The table below lists the density and bulk modulus of 11 crystals that contain lithium, which I calculated with MEAM in LAMMPS.

| crystal | structure | density (g/cm³) | bulk modulus (GPa) |
|---|---|---|---|
| LiMg7 | Im-3m | 1.637 | 33.9 |
| LiMg3 | Fm-3m | 1.505 | 29.7 |
| LiMg2 | P6_3/mmc | 1.419 | 25.1 |
| LiMg2 | P-6m2 | 1.416 | 25.1 |
| Li3Mg5 | Im-3m | 1.399 | 19.6 |
| LiMg2 | P-62m | 1.398 | 26.3 |
| LiMg2 | P-3m1 | 1.376 | 27.3 |
| LiMg | CsCl type | 1.312 | 20.9 |
| Li5Mg3 | Cmmm | 1.114 | 17.1 |
| Li3Mg | Fm-3m | 0.920 | 16.3 |
| Li7Mg | Im-3m | 0.731 | 8.3 |

The bulk modulus ranges from 8.3 GPa for Li7Mg to 33.9 GPa for LiMg7. On the whole, the density is higher where the bulk modulus is higher. One pair that does not fit is LiMg2 (P-3m1) (bulk modulus 27.3 GPa, density 1.376 g/cm³) and LiMg2 (P6_3/mmc) (bulk modulus 25.1 GPa, density 1.419 g/cm³). The bulk modulus of LiMg2 (P-3m1) is higher, and still its density is lower.